Calculated distance to the site's neighbours and density of states near the Fermi level of point defects in crystals that contain boron

For this report I calculated the distance to the site's neighbours and density of states near the Fermi level of 6 point defects in crystals that contain boron, using GFN1-xTB in tblite 0.8.0, and the results are gathered in the table below.

| crystal | crystal structure | defect | mean distance to neighbours (Å) | DOS within 0.4 eV of the Fermi level (states/eV per atom) |
|---|---|---|---|---|
| B4PN3 | Pmm2 | Te-doped, cell of 32 atoms | 2.11 | 0.12 |
| B3AsN2 | P3m1 | S-doped, cell of 24 atoms | 1.97 | 0.13 |
| B3PN2 | P3m1 | S-doped, cell of 24 atoms | 1.93 | 0.12 |
| B5PN4 | R3m | 25% C | 1.62 | 0.10 |
| B4AsN3 | P3m1 | 16.7% C | 1.61 | 0.04 |
| B4AsPN2 | P1 | 12.5% C | 1.55 | 0.11 |

The density of states near the Fermi level is highest for S-doped B3AsN2, at 0.13 states/eV per atom, and lowest for B4AsN3 with 16.7% C, at 0.04 states/eV per atom. There is a general tendency for the distance to the site's neighbours to be larger where the density of states near the Fermi level is higher. S-doped B3AsN2 goes against this. Its density of states near the Fermi level is higher than that of Te-doped B4PN3 (0.13 states/eV per atom against 0.12 states/eV per atom), yet its distance to the site's neighbours is smaller (1.97 Å against 2.11 Å).